## Computed linear thermal expansion coefficient at 300 K, minimum optical phonon frequency, Grüneisen parameter and entropy at 298 K for a set of crystals with the fluorite structure

For 7 crystals with the fluorite structure we collect here the linear thermal expansion coefficient at 300 K, minimum optical phonon frequency, Grüneisen parameter and entropy at 298 K, obtained from calculations with LDA in VASP 6.6.1.

| crystal | linear thermal expansion at 300 K (×10⁻⁶/K) | min. optical phonon at Γ (cm⁻¹) | Grüneisen parameter at 300 K | entropy at 298 K (J/(K·mol of atoms)) |
|---|---|---|---|---|
| BaCl2 | 19 | 144.4 | 1.65 | 39 |
| SrCl2 | 20 | 155.7 | 1.73 | 36 |
| CaCl2 | 22 | 176.4 | 1.95 | 34 |
| HgF2 | 18 | 214.3 | 2.30 | 32 |
| CdF2 | 15 | 245.1 | 1.96 | 26 |
| NiSi2 | 10 | 313.5 | 1.69 | 21 |
| BaH2 | 8 | 566.9 | 0.66 | 19 |

Sorting the crystals by entropy at 298 K gives exactly the reverse of the order obtained by sorting them by minimum optical phonon frequency, without a single exception. Averaged over the 3 crystals that contain chlorine, the entropy at 298 K is 36 J/(K·mol of atoms), compared with 24 J/(K·mol of atoms) for the remaining ones. Along CaCl2 34 J/(K·mol of atoms), SrCl2 36 J/(K·mol of atoms), BaCl2 39 J/(K·mol of atoms), in which one element descends its group of the periodic table, the entropy at 298 K goes up with every step. The entropy at 298 K is highest for BaCl2 (39 J/(K·mol of atoms)) and lowest for BaH2 (19 J/(K·mol of atoms)).